The table below lists the mean nearest-neighbour distance and surface energy of 10 films with (100) faces that contain oxygen. All values were calculated with SevenNet-0 in SevenNet 0.13.0.

```json
[
  {"crystal": "Mg3Zn2O5(100)", "crystal structure": "C2/m", "film": "13.1 Å", "mean nearest-neighbour distance (Å)": 2.04, "surface energy (J/m²)": 2.2},
  {"crystal": "SrTiO3(100)", "crystal structure": "I4/mcm", "film": "8.3 Å", "mean nearest-neighbour distance (Å)": 2.02, "surface energy (J/m²)": 0.9},
  {"crystal": "ZrTiO4(100)", "crystal structure": "C2/m", "film": "6.1 Å", "mean nearest-neighbour distance (Å)": 1.91, "surface energy (J/m²)": 0.5},
  {"crystal": "HfGeO4(100)", "crystal structure": "I-4m2", "film": "7.7 Å", "mean nearest-neighbour distance (Å)": 1.89, "surface energy (J/m²)": 0.7},
  {"crystal": "ZnGeO3(100)", "crystal structure": "Pnma", "film": "7.6 Å", "mean nearest-neighbour distance (Å)": 1.89, "surface energy (J/m²)": 0.7},
  {"crystal": "AlInO3(100)", "crystal structure": "C2/m", "film": "12.8 Å", "mean nearest-neighbour distance (Å)": 1.86, "surface energy (J/m²)": 0.4},
  {"crystal": "HfTiO4(100)", "crystal structure": "Pmn2_1", "film": "7.8 Å", "mean nearest-neighbour distance (Å)": 1.86, "surface energy (J/m²)": 0.5},
  {"crystal": "VO2(100)", "crystal structure": "rutile", "film": "4.6 Å", "mean nearest-neighbour distance (Å)": 1.82, "surface energy (J/m²)": 0.6},
  {"crystal": "SiO2(100)", "crystal structure": "P2_1", "film": "4.4 Å", "mean nearest-neighbour distance (Å)": 1.64, "surface energy (J/m²)": 0.5},
  {"crystal": "CaSO4(100)", "crystal structure": "Cmcm", "film": "10.5 Å", "mean nearest-neighbour distance (Å)": 1.64, "surface energy (J/m²)": 0.2}
]
```

When the crystals were compared, those with a larger mean nearest-neighbour distance mostly also had a higher surface energy. This did not hold for ZrTiO4(100) and VO2(100). The mean nearest-neighbour distance of ZrTiO4(100) was larger, 1.91 Å against 1.82 Å, yet its surface energy was lower, 0.5 J/m² against 0.6 J/m².